Elastic constant C44 and minimum optical phonon frequency across a set of crystals of space group P3m1 that contain tin

This table collects calculated values for 9 crystals of space group P3m1 that contain tin. The properties shown are elastic constant C44 and minimum optical phonon frequency, and every value comes from PBEsol calculations in the unnamed code.

| crystal | C44 (GPa) | min. optical phonon at Γ (cm⁻¹) |
|---|---|---|
| SiSnC2 | 92 | 166 |
| MgSnN2 | 48 | 126 |
| InAuPdSn | 46 | 84 |
| Si2Ge3Sn | 40 | 49 |
| Ge7Sn | 34 | 39 |
| Ge2Sn3C | 31 | 39 |
| SrCdSnH2 | 30 | 90 |
| CaCdSnH2 | 25 | 56 |
| SnPb7 | 7 | 10 |

The minimum optical phonon frequency and the elastic constant C44 tend to go together here. In most cases, a crystal whose minimum optical phonon frequency is higher also has an elastic constant C44 that is higher, although there can be exceptions. SrCdSnH2 does not follow this pattern. Its minimum optical phonon frequency of 90 cm⁻¹ is higher than the 49 cm⁻¹ of Si2Ge3Sn, yet its elastic constant C44, 30 GPa, is lower than that of Si2Ge3Sn (40 GPa). We find another exception in CaCdSnH2 and Ge7Sn. Although the minimum optical phonon frequency is higher for CaCdSnH2 (56 cm⁻¹) than for Ge7Sn (39 cm⁻¹), the elastic constant C44 of CaCdSnH2, 25 GPa, is lower than that of Ge7Sn, which is 34 GPa. We can split the table into two groups. The 3 crystals that contain germanium have an average minimum optical phonon frequency of 42 cm⁻¹, and the other crystals average 89 cm⁻¹. The crystal with the highest minimum optical phonon frequency is SiSnC2 (166 cm⁻¹), and the one with the lowest minimum optical phonon frequency is SnPb7 (10 cm⁻¹).